The table lists the effective electron mass, volume per atom and density of 17 crystals that contain oxygen. All values were calculated with PBE in Quantum ESPRESSO.

```
crystal       structure  electron mass (mₑ)  volume per atom (Å³)  density (g/cm³)
SiO2             Pna2_1               0.550                15.461             2.15
K3IO              Pm-3m               0.321                31.034             2.78
Mg3SO2            P-3m1               0.281                12.183             3.11
CaTi2O5            Pmmn               1.261                13.327             3.36
CaZnC2O6            R-3               0.999                11.139             3.36
SiO2           P4_2/mnm               0.431                 8.009             4.15
LiAgI2O6             P3               1.156                16.963             4.55
Y2O3               R-3c               0.504                14.777             5.07
Ti2MnCdO6            R3               2.186                11.520             5.18
CaMgWMoO8           I-4               1.961                12.392             5.27
BaSrTi2O6          P4mm               0.638                12.856             5.38
Sr2LaRuO6           R-3               0.827                15.092             5.62
BaSr2Sn3O9        P-3m1               0.158                14.044             6.41
Ba2CaZrHf2O9       Amm2               0.621                14.718             6.82
SrSn2PbO6          Pmm2               0.225                14.170             7.36
CuRhO2             R-3m               0.543                10.526             7.83
HfO2           I4_1/amd               0.626                14.187             8.21
```

The volume per atom varies without a clear pattern as the effective electron mass changes. Split the table into the 3 crystals that contain titanium and the rest. The mean effective electron mass is 1.362 mₑ for the first group and 0.657 mₑ for the second.